**Computed elastic constant C11, lattice parameter a and elastic constant C33, crystals of space group P-62m that contain silicon**

Calculated values of elastic constant C11, lattice parameter a and elastic constant C33 follow for 9 crystals of space group P-62m that contain silicon. Method: PET-OMat-S. Program: UPET 0.3.1.

| crystal | C11 (GPa) | a (Å) | C33 (GPa) |
|---|---|---|---|
| TiTaSi | 305.0 | 6.8314 | 237.13 |
| VPtSi | 292.4 | 6.3299 | 225.05 |
| Ti3Co3SiGe2 | 264.9 | 6.1899 | 253.86 |
| Fe6SiSn2 | 157.5 | 6.8678 | 150.03 |
| RuMoSi | 403.2 | 6.2135 | 333.91 |
| NiIrSi | 312.2 | 5.9162 | 329.48 |
| Zr3Ti3SiGe2 | 209.6 | 7.0634 | 177.63 |
| Zr3Co3SiGe2 | 226.8 | 6.4566 | 251.68 |
| Hf3Co3SiGe2 | 244.9 | 6.4083 | 277.78 |

- Zr3Ti3SiGe2 has the largest lattice parameter a in the table, at 7.0634 Å, and NiIrSi the smallest, at 5.9162 Å.
- A higher elastic constant C33 tends to go with a smaller lattice parameter a, though not in every case.
- One exception: Zr3Co3SiGe2 has a higher elastic constant C33 than VPtSi, 251.68 GPa against 225.05 GPa, but a larger lattice parameter a, 6.4566 Å against 6.3299 Å.